Calculated minimum direct gap, electron affinity and ionisation energy of films with (100) faces

The table below lists the minimum direct gap, electron affinity and ionisation energy of 13 films with (100) faces, as calculated with PBEsol in VASP. Prior to these calculations, all structures were relaxed with PBE.

| crystal | crystal structure | film | minimum direct gap (eV) | electron affinity (eV) | ionisation energy (eV) |
|---|---|---|---|---|---|
| Al2O3(100) | C2/m | 11.6 Å | 4.287 | 2.8 | 6.989 |
| HfTiO4(100) | Pmn2_1 | 5.9 Å | 4.069 | 3.5 | 7.602 |
| HfO2(100) | P4_2/nmc | 3.6 Å | 3.897 | 2.4 | 6.248 |
| ZrHfO4(100) | I-4m2 | 6.0 Å | 3.833 | 2.9 | 6.518 |
| ZrTiO4(100) | Pmn2_1 | 7.9 Å | 3.726 | 3.7 | 7.374 |
| ZrO2(100) | Pca2_1 | 13.3 Å | 3.594 | 3.6 | 7.243 |
| AlGaO3(100) | C2/m | 17.9 Å | 3.072 | 4.1 | 7.127 |
| Al3AsN2(100) | Imm2 | 9.9 Å | 1.327 | 3.9 | 5.207 |
| Sn2SeS(100) | Pmn2_1 | 4.1 Å | 1.033 | 4.1 | 4.949 |
| Al3B2P5(100) | Imm2 | 7.2 Å | 1.020 | 4.6 | 5.509 |
| Si3Ge2Sn(100) | Imm2 | 6.1 Å, H-capped | 1.006 | 3.6 | 4.588 |
| SnPb4Se5(100) | I4/mmm | 8.8 Å | 0.877 | 3.8 | 4.586 |
| Al3AsP2(100) | I-4m2 | 5.9 Å | 0.514 | 5.2 | 5.516 |

The ionisation energy is highest for HfTiO4(100), at 7.602 eV, and lowest for SnPb4Se5(100), at 4.586 eV. A larger minimum direct gap is, for the most part, accompanied by a higher ionisation energy. One departure concerns Al2O3(100) and ZrTiO4(100). With a minimum direct gap of 4.287 eV, Al2O3(100) exceeds ZrTiO4(100) (3.726 eV), while its ionisation energy, at 6.989 eV, is lower than that of ZrTiO4(100), at 7.374 eV. Separating out the 7 crystals that contain oxygen gives a mean ionisation energy of 7.014 eV for this group and 5.059 eV for the others.